# Calculated gap between filled and empty levels, distance to the site's neighbours and substitution energy for yttrium-doped crystals

The table below lists the gap between filled and empty levels, distance to the site's neighbours and substitution energy of 6 yttrium-doped crystals, calculated with PBEsol in VASP.

\begin{tabular}{lrrrrr}
\hline
crystal & crystal structure & defect & gap between filled and empty levels (eV) & mean distance to neighbours (Å) & substitution energy (eV) \\
\hline
LaMg2TaO6 & R-3 & Y-doped, cell of 40 atoms & 4.2 & 2.2879 & -0.461 \\
LaNbO4 & C2/c & Y-doped, cell of 24 atoms & 3.6 & 2.3787 & -0.049 \\
GdB3O6 & C2/c & Y-doped, cell of 40 atoms & 3.1 & 2.4869 & -0.130 \\
GdBi2IO4 & P4/mmm & Y-doped, cell of 32 atoms & 1.4 & 2.3773 & -0.218 \\
Mg2C3 & Pnnm & Y-doped, cell of 40 atoms & 0.0 & 2.4075 & -0.203 \\
Cu2ZnSnS4 & I-42m & Y-doped, cell of 32 atoms & 0.0 & 2.5663 & -2.826 \\
\hline
\end{tabular}

Crystals with a larger gap between filled and empty levels tend to have a smaller distance to the site's neighbours. The trend does not hold for every pair. Y-doped LaNbO4 has the larger gap between filled and empty levels (3.6 eV against 1.4 eV), yet its distance to the site's neighbours is larger than that of Y-doped GdBi2IO4 (2.3787 Å against 2.3773 Å).

All defects are taken as neutral. Their energies are given for exchange of atoms with the pure elements.